This table collects change in volume per atom and maximum gap near the Fermi level for 7 iodine-doped crystals, each calculated with r2SCAN+D3(BJ) in VASP.

```
crystal	crystal structure	defect	change in volume (%)	max. gap near the Fermi level (eV)
WMoSe4	Pmma	I-doped, cell of 24 atoms	1.714	0.667
Mo4Se7S	R3m	I-doped, cell of 24 atoms	2.281	0.670
PtSnSe2S2	Pm	I-doped, cell of 24 atoms	2.477	0.619
GaS	P6_3/mmc	I-doped, cell of 32 atoms	2.656	1.196
SnSe2	CdI2 type	I-doped, cell of 27 atoms	3.534	0.924
Sn2SeS3	P3m1	I-doped, cell of 24 atoms	4.542	0.871
GeS2	P4_2/nmc	I-doped, cell of 24 atoms	5.694	1.241
```

On the whole, maximum gap near the Fermi level follows change in volume per atom: where the change in volume per atom is larger, the maximum gap near the Fermi level tends to be larger. I-doped Sn2SeS3 and I-doped GaS go against this: I-doped Sn2SeS3 has the larger change in volume per atom of the two (4.542 % against 2.656 %), yet its maximum gap near the Fermi level is smaller, 0.871 eV against 1.196 eV. At the top of the range in change in volume per atom stands I-doped GeS2 with 5.694 %. At the bottom stands I-doped WMoSe4 with 1.714 %.